Mean nearest-neighbour distance and band gap: results for crystals that contain sulfur

The table below lists mean nearest-neighbour distance and band gap for 7 crystals that contain sulfur, calculated with r2SCAN in VASP.

| crystal | structure | mean nearest-neighbour distance (Å) | band gap (eV) |
|---|---|---|---|
| Cu2HgGeS4 | P1 | 2.277 | 0.0 |
| V3Ag2TeS6 | P-62m | 2.399 | 0.0 |
| Al3AsS3 | R3m | 2.444 | 0.0 |
| Rb2Ni3S4 | Fmmm | 2.465 | 1.0 |
| NaTlS2 | R-3m | 2.771 | 1.0 |
| K5NaS3 | P-62m | 2.959 | 1.9 |
| Na3YIn2S6 | C2/m | 2.710 | 2.5 |

Values of mean nearest-neighbour distance range from 2.277 Å for Cu2HgGeS4 to 2.959 Å for K5NaS3. In most pairs of crystals, the one with the larger mean nearest-neighbour distance also has the larger band gap. NaTlS2 and Na3YIn2S6 do not fit this pattern. Mean nearest-neighbour distance is larger for NaTlS2 (2.771 Å against 2.710 Å), while its band gap is smaller (1.0 eV against 2.5 eV).